Calculated volume per atom and minimum optical phonon frequency of crystals of space group Fm-3m

Here we compare 8 crystals of space group Fm-3m in terms of their volume per atom and minimum optical phonon frequency. The values were computed with PBEsol, using VASP 6.6.1.

\begin{tabular}{lrr}
\hline
crystal & volume per atom (Å³) & min. optical phonon at Γ (cm⁻¹) \\
\hline
Na2PtI6 & 36.20 & -72 \\
Cs2TiCl6 & 29.28 & 49 \\
Na3Au & 23.59 & 72 \\
Cs2AlAgF6 & 16.16 & 75 \\
AgW3 & 15.94 & 93 \\
Ba2LuTaO6 & 14.56 & -77 \\
ZrHfPb2O6 & 14.04 & -178 \\
Ni3Pd & 11.62 & 179 \\
\hline
\end{tabular}

In this set, no crystal exceeds Ni3Pd in minimum optical phonon frequency (179 cm⁻¹), and none falls below ZrHfPb2O6 (−178 cm⁻¹). The volume per atom does not follow the minimum optical phonon frequency in any recognisable way across this set. In phonon tables of this kind, a negative frequency should be read as an imaginary one, which tells us that the structure is not stable in this form.